Table: band gaps of crystals that contain sulfur

I've put the band gaps of 20 crystals that contain sulfur into the table below. The figures come from WC calculations run in GPAW. The structures had already been relaxed with r2SCAN before any of these calculations. Unlike the other values, the mean atomic mass does not depend on the calculations, only on the formula.

```
crystal	band gap (eV)	mean atomic mass (u)
GeS2 (I-42d)	2.53	46
Pb4Te3S (C2/m)	0.59	155
Mg3Se2S (I-4m2)	2.65	44
AlGaCdS4 (I-4)	2.32	48
GaSbTeS2 (Imm2)	0.00	77
HgSnTeS (P4/mmm)	0.00	120
Cs2MnS2 (Ibam)	1.15	77
ZnS (P6_3mc)	2.01	49
NaAgS (I4/mmm)	1.81	54
Mg3ZnS4 (P4/mmm)	0.97	33
Mg3CdSeS3 (Amm2)	1.84	45
CdS (P6_3mc)	0.95	72
Ba2Cu2CS (P-6m2)	0.00	74
MgZnSeS (R3m)	1.59	50
FeCu3Se2S2 (Cmm2)	0.00	59
CdHg2SnS4 (Pmmm)	0.00	95
HgS (wurtzite)	0.00	116
Mg2SeS (R3m)	2.51	40
TiSn3Se4S4 (C2/m)	0.00	71
GeSn3S8 (C2)	1.95	57
```

The 3 crystals that contain mercury have a mean band gap of 0.00 eV, compared with 1.35 eV for the rest. In most cases a larger band gap goes with a lower mean atomic mass, although there are exceptions. The trend breaks down for ZnS and Mg3ZnS4. Although ZnS has the larger band gap of the two (2.01 eV and 0.97 eV), its mean atomic mass is higher than that of Mg3ZnS4 (49 u and 33 u). Likewise, Cs2MnS2 has a band gap of 1.15 eV and FeCu3Se2S2 one of 0.00 eV, so the band gap of Cs2MnS2 is larger. Even so, the mean atomic mass of Cs2MnS2 (77 u) is higher than that of FeCu3Se2S2 (59 u).